The table below lists the maximum gap near the Fermi level and distance to the site's neighbours of 10 point defects in crystals that contain cadmium, which we calculate with r2SCAN in VASP.

| crystal | crystal structure | defect | max. gap near the Fermi level (eV) | mean distance to neighbours (Å) |
|---|---|---|---|---|
| Cd2SeS | P3m1 | 11.1% I | 1.2 | 3.02 |
| Cd3SeS2 | I-4m2 | Br-doped, cell of 30 atoms | 1.3 | 2.88 |
| Cd3Te2Se | I-4m2 | 20% Cl | 1.0 | 2.85 |
| CdCl2 | – | 8.33% Sb, sheet | 3.0 | 2.84 |
| ZnCdTe2 | P3m1 | Ga-doped, cell of 36 atoms | 0.7 | 2.82 |
| CdTe | wurtzite | 5.56% Ge | 0.9 | 2.65 |
| Mg2CdSe2S | Cmc2_1 | 25% As | 1.4 | 2.62 |
| CdS | wurtzite | Hg-doped, cell of 36 atoms | 1.5 | 2.57 |
| CdP2 | Pna2_1 | 25% Au | 1.3 | 2.45 |
| ZnCdO2 | P3m1 | Bi-doped, cell of 36 atoms | 1.1 | 2.22 |

The maximum gap near the Fermi level is largest for CdCl2 with 8.33% Sb, at 3.0 eV, and smallest for Ga-doped ZnCdTe2, at 0.7 eV. The table shows no clear relation between the distance to the site's neighbours and the maximum gap near the Fermi level. Splitting the table, we find a mean maximum gap near the Fermi level of 0.9 eV for the 3 crystals that contain tellurium and of 1.5 eV for the rest. CdCl2 with 8.33% Sb and Ga-doped ZnCdTe2 have nearly the same distance to the site's neighbours, 2.84 Å and 2.82 Å, but their maximum gap near the Fermi level differs clearly: 3.0 eV against 0.7 eV.